## Lattice parameter c and band gap for a set of crystals with the wurtzite structure

Below, 7 crystals with the wurtzite structure are compared by their lattice parameter c and band gap. Every entry is a calculated result, obtained with RPBE+D3 in VASP.

| crystal | c (Å) | band gap (eV) |
|---|---|---|
| CdSe | 7.08 | 0.77 |
| CdS | 6.76 | 1.35 |
| AlAs | 6.62 | 1.78 |
| AlN | 5.00 | 4.23 |
| CdTe | 7.61 | 0.81 |
| AlSb | 7.20 | 1.04 |
| AlP | 6.36 | 2.03 |

The band gap ranges from 0.77 eV for CdSe to 4.23 eV for AlN. In general, the lattice parameter c falls as the band gap rises, though not in every case. The tendency does not hold for CdTe and CdSe: CdTe has the larger band gap, 0.81 eV against 0.77 eV, but a larger lattice parameter c, 7.61 Å against 7.08 Å. The 3 crystals that contain cadmium have a mean band gap of 0.98 eV. For the others, the mean is 2.27 eV. Down the group, the band gap does not change in one direction: CdS 1.35 eV, CdSe 0.77 eV, CdTe 0.81 eV.